This entry covers 10 crystals of space group Cmcm. Their band gap, mean nearest-neighbour distance and density were calculated with PBE, using the unnamed plane-wave code.

```
crystal	band gap (eV)	mean nearest-neighbour distance (Å)	density (g/cm³)
NaFeF3	0.183	2.1397	3.67
Au2GeP2	0.000	2.3428	8.67
AlWB	0.000	2.1729	10.46
CoNi2B3	0.000	1.9407	7.24
SrLa2O4	2.802	2.4230	5.76
Cu2O	0.474	1.8761	5.75
La4BiSb	0.000	3.3494	7.28
SrZrO3	3.531	2.2074	5.32
GaWB	0.000	2.1758	12.35
YAl2N3	1.797	1.9958	4.64
```

Crystals with a higher density mostly have a smaller band gap. The tendency has exceptions. SrLa2O4 has a higher density than NaFeF3, at 5.76 g/cm³ against 3.67 g/cm³. Yet its band gap is larger, at 2.802 eV against 0.183 eV. SrLa2O4 and Cu2O match closely in density (5.76 g/cm³, 5.75 g/cm³). Their band gap values of 2.802 eV and 0.474 eV do not. With PBE, calculated band gaps usually fall short of measured ones. PBE tends to overestimate volumes slightly. The calculated densities are correspondingly slightly too low.